# Maximum shift of a host atom and outward shift of the neighbours computed for zinc vacancies in crystals that contain oxygen

The table below gives the maximum shift of a host atom and outward shift of the neighbours of 12 zinc vacancies in crystals that contain oxygen. All values come from PBEsol calculations carried out in VASP.

```
crystal    crystal structure                                                                 defect  max. shift of a host atom (Å)  mean outward shift of neighbours (Å)
MgZn2CdO4               P3m1                             Zn vacancy (site 1 of 2), cell of 31 atoms                          0.178                                 0.172
La2ZnNiO6                R-3                                           Zn vacancy, cell of 39 atoms                          0.153                                -0.001
Zn2CdO3               P6_3mc                             Zn vacancy (site 2 of 2), cell of 35 atoms                          0.387                                 0.339
ZnBe3O4                I-42m  Zn vacancy, +0.5% biaxial strain in the (001) plane, cell of 39 atoms                          0.055                                 0.034
Mg2ZnCuO4              P-6m2                                           Zn vacancy, cell of 31 atoms                          0.218                                 0.144
MgZn4O5                 Imm2                             Zn vacancy (site 1 of 2), cell of 29 atoms                          0.248                                 0.211
Zn5CdO6                   R3                             Zn vacancy (site 3 of 3), cell of 23 atoms                          0.504                                 0.247
MgZn5O6                   Cm                             Zn vacancy (site 5 of 5), cell of 35 atoms                          0.307                                 0.218
ZnNi3O4                 R-3m                                           Zn vacancy, cell of 31 atoms                          0.118                                 0.052
Zn3CdO4                 P3m1                             Zn vacancy (site 1 of 3), cell of 31 atoms                          0.178                                 0.164
MgZn3O4                 P3m1                             Zn vacancy (site 2 of 3), cell of 31 atoms                          0.345                                 0.187
MgZn4CdO6               P3m1                             Zn vacancy (site 3 of 4), cell of 35 atoms                          0.329                                 0.309
```

A larger outward shift of the neighbours tends to go with a larger maximum shift of a host atom in this table. One exception concerns the Zn vacancy in MgZn5O6 and the Zn vacancy in MgZn3O4: the Zn vacancy in MgZn5O6 has the larger outward shift of the neighbours, 0.218 Å compared with 0.187 Å, but its maximum shift of a host atom, 0.307 Å, is smaller than the 0.345 Å of the Zn vacancy in MgZn3O4. For the outward shift of the neighbours, the Zn vacancy in Zn2CdO3 marks the upper end of the table at 0.339 Å, and the Zn vacancy in La2ZnNiO6 marks the lower end at -0.001 Å. If we separate the 5 crystals that contain cadmium from the rest, their mean outward shift of the neighbours is 0.246 Å, against 0.121 Å for the remainder.